Computed surface energy, electron affinity and mean nearest-neighbour distance of films with (100) faces

8 films with (100) faces, each with its surface energy, electron affinity and mean nearest-neighbour distance. The numbers come from my r2SCAN calculations in the unnamed plane-wave code.

| crystal | crystal structure | film | surface energy (J/m²) | electron affinity (eV) | mean nearest-neighbour distance (Å) |
|---|---|---|---|---|---|
| MgAg2GeTe4(100) | I-42m | 15.8 Å | 0.450 | 5.32 | 2.656 |
| PbSbS2Br(100) | C2/m | 13.7 Å | 0.136 | 4.33 | 2.656 |
| GaAlAs2(100) | Pmn2_1 | 10.1 Å | 0.795 | 4.27 | 2.437 |
| Sr2HfSnO6(100) | I4/m | 8.7 Å | 1.402 | 3.13 | 2.106 |
| Bi2SO2(100) | Pnnm | 3.8 Å | 0.387 | 3.14 | 2.242 |
| ZrO2(100) | Pca2_1 | 10.5 Å | 1.452 | 3.59 | 2.031 |
| In5Sb2P3(100) | Imm2 | 6.5 Å | 0.590 | 4.41 | 2.601 |
| Li2ScInO4(100) | I-4m2 | 8.5 Å | 0.956 | 2.30 | 2.093 |

The surface energy and the mean nearest-neighbour distance tend to move in opposite directions here. In5Sb2P3(100) and Bi2SO2(100) go against this. In5Sb2P3(100) has the higher surface energy (0.590 J/m² against 0.387 J/m²), yet its mean nearest-neighbour distance is larger: 2.601 Å against 2.242 Å. Of all entries, ZrO2(100) has the highest surface energy (1.452 J/m²) and PbSbS2Br(100) the lowest (0.136 J/m²). I split the table: 4 crystals contain oxygen, with a mean surface energy of 1.049 J/m². The rest have a mean of 0.493 J/m².